Density and minimum optical phonon frequency of crystals of four elements

Here we turn to 8 crystals of four elements, whose density and minimum optical phonon frequency were calculated with PBE. All calculations were made in the unnamed code, and the table below sets out the results.

\begin{tabular}{lrrr}
\hline
crystal & structure & density (g/cm³) & min. optical phonon at Γ (cm⁻¹) \\
\hline
LiOsGe2O6 & Fm-3m & 6.4 & -252.95 \\
Ca2CuI2Cl4 & I4/mmm & 3.0 & -67.67 \\
SnPb4Te2S3 & I4mm & 7.2 & -58.42 \\
CaLa2CdAg4 & P4/mmm & 7.1 & 14.31 \\
ZnCd2HgSe4 & Cm & 5.9 & 24.58 \\
Na4Zn2CS2 & P4/mmm & 2.9 & 51.51 \\
Ba2NiMoO6 & Fm-3m & 6.6 & 114.52 \\
ScAlIn2N4 & P2/m & 6.4 & 117.29 \\
\hline
\end{tabular}

The highest density in the table belongs to SnPb4Te2S3 (7.2 g/cm³), the lowest to Na4Zn2CS2 (2.9 g/cm³). Between the density and the minimum optical phonon frequency no clear relation can be seen in this table. The reader should read any negative entry in the table as an imaginary frequency, and an imaginary frequency means that the structure, as given, is not stable.